### Data on maximum shift of a host atom and defect formation energy for point defects in crystals that contain silicon

The table lists the maximum shift of a host atom and defect formation energy of 11 point defects in crystals that contain silicon, calculated with SevenNet-0 in SevenNet.

```
crystal	crystal structure	defect	max. shift of a host atom (Å)	defect formation energy (eV)
Si7Ge	R3m	Ge-on-Si antisite (site 1 of 7), cell of 32 atoms	0.051	0.0
SiGe4C5	Cm	Si-on-C antisite (site 1 of 5), cell of 30 atoms	0.300	0.1
W4Si5Ge3	Pm	Si-on-W antisite (site 1 of 4), cell of 24 atoms	0.131	1.8
CoNiSi4	R-3m	Co interstitial, cell of 25 atoms	0.107	0.2
SiGe3	R-3m	Ge-on-Si antisite, cell of 72 atoms	0.045	0.0
SiC3	P-4m2	Si-on-C antisite (next to 2 C and 2 Si), +1% biaxial strain in the (001) plane, cell of 32 atoms	0.323	1.6
HfTiSi2O8	I-4m2	Hf-on-Si antisite (site 2 of 2), cell of 36 atoms	0.558	1.1
Si2GeN4	P2_1/m	N vacancy (site 2 of 4), cell of 27 atoms	0.350	4.1
SiO2	P4_2/mnm	F interstitial, cell of 25 atoms	0.640	3.8
HfTaSi	Pnma	Ta-on-Hf antisite, cell of 24 atoms	0.050	0.5
Li2SiO3	Cmc2_1	O interstitial, cell of 49 atoms	0.742	1.9
```

In most cases, the defect formation energy is higher where the maximum shift of a host atom is larger. The Si-on-C antisite in SiGe4C5 departs from this trend: its maximum shift of a host atom of 0.300 Å exceeds the 0.050 Å of the Ta-on-Hf antisite in HfTaSi, yet its defect formation energy of 0.1 eV is lower than the 0.5 eV of the Ta-on-Hf antisite in HfTaSi. Another counterexample involves the Hf-on-Si antisite in HfTiSi2O8 and the Si-on-W antisite in W4Si5Ge3. Although the Hf-on-Si antisite in HfTiSi2O8 has the larger maximum shift of a host atom of the two (0.558 Å against 0.131 Å), its defect formation energy of 1.1 eV is lower than the value of 1.8 eV for the Si-on-W antisite in W4Si5Ge3.

Each defect is neutral. The reference for exchanged atoms is the corresponding pure element.